The table below gives the density, mean nearest-neighbour distance and minimum optical phonon frequency of 13 crystals of 5 elements, which I calculated with PET-OMat-S in UPET 0.3.1. Unlike the other columns, the mean atomic mass is fixed by the formula.

```
crystal,density (g/cm³),mean atomic mass (u),mean nearest-neighbour distance (Å),min. optical phonon at Γ (cm⁻¹)
Y2Re4GeSnC2 (Amm2),10.97,113.80,2.24,66.01
Au4SiPbAs2P2 (Amm2),9.54,123.50,2.42,-55.10
AlGaNi2Cu2Ru2 (P4mm),9.02,67.92,2.51,88.37
Zr2PdPtSiGe (Pmm2),8.36,97.44,2.64,103.56
LaZnTlMoO6 (F-43m),7.63,60.06,2.13,-196.05
In2Au2SbAs2P (Pmm2),7.03,115.77,2.52,27.50
CaNbCrPbO6 (F-43m),6.38,48.82,2.16,-169.62
RbSrLaWO6 (F-43m),6.06,59.18,2.22,-141.85
SrCaHfAlO6 (F-43m),5.76,42.92,2.09,-125.51
Zn4Si2GeSnN8 (P1),5.53,38.82,1.86,116.51
NaLi2ZrCuSe4 (P-42m),3.51,56.39,2.60,62.23
KZnCO3F (P-6m2),3.32,26.21,1.71,-327.86
Cs2ScInBrCl5 (I4mm),3.18,68.28,2.86,-36.64
```

Of all entries, Cs2ScInBrCl5 shows the largest mean nearest-neighbour distance (2.86 Å) and KZnCO3F the smallest (1.71 Å). Where the mean atomic mass is higher, the mean nearest-neighbour distance tends to be larger too. Y2Re4GeSnC2 and NaLi2ZrCuSe4 go against this: Y2Re4GeSnC2 has the higher mean atomic mass of the two (113.80 u against 56.39 u), yet its mean nearest-neighbour distance is smaller (2.24 Å against 2.60 Å). In the phonon table, I list imaginary frequencies as negative numbers. Any negative entry means the structure is not stable in this form.